What follows is a table of 11 crystals that contain nitrogen. The density, mean nearest-neighbour distance and minimum direct gap in it were calculated at the PBE+D3 level with CP2K.

| crystal | density (g/cm³) | mean nearest-neighbour distance (Å) | minimum direct gap (eV) |
|---|---|---|---|
| InAlN2 (R3m) | 5.4 | 1.982 | 0.53 |
| Ca2NCl (P-3m1) | 2.8 | 2.573 | 2.33 |
| Si3Ge3N8 (P-6) | 4.3 | 1.772 | 3.06 |
| MgGeN2 (Pna2_1) | 4.3 | 1.930 | 2.63 |
| GaAl3N4 (I-42m) | 4.0 | 1.901 | 3.47 |
| Ga4InN5 (I-4m2) | 6.2 | 1.993 | 0.87 |
| Si3N4 (I-43d) | 3.4 | 1.752 | 4.29 |
| In2B3N5 (Imm2) | 6.1 | 1.700 | 1.32 |
| GaN (zinc blende) | 5.9 | 1.967 | 1.56 |
| Ca4SbBr2N (I-4m2) | 3.5 | 2.716 | 1.67 |
| AlGaIn2N4 (I-4) | 6.0 | 1.982 | 0.93 |

There is a general tendency for the density to be lower when the minimum direct gap is larger, but it is a tendency, not a strict rule. Compare GaAl3N4 with Ca2NCl. Although GaAl3N4 has the larger minimum direct gap, 3.47 eV against 2.33 eV, its density of 4.0 g/cm³ is higher than that of Ca2NCl, 2.8 g/cm³.

A further case is In2B3N5 against InAlN2. With 1.32 eV against 0.53 eV, In2B3N5 has the larger minimum direct gap, but its density is higher: 6.1 g/cm³ against 5.4 g/cm³. If you take the 4 entries that contain indium, their density averages 5.9 g/cm³. For the others the average is 4.0 g/cm³. In this set, Ga4InN5 has the highest density, 6.2 g/cm³, and Ca2NCl the lowest, 2.8 g/cm³.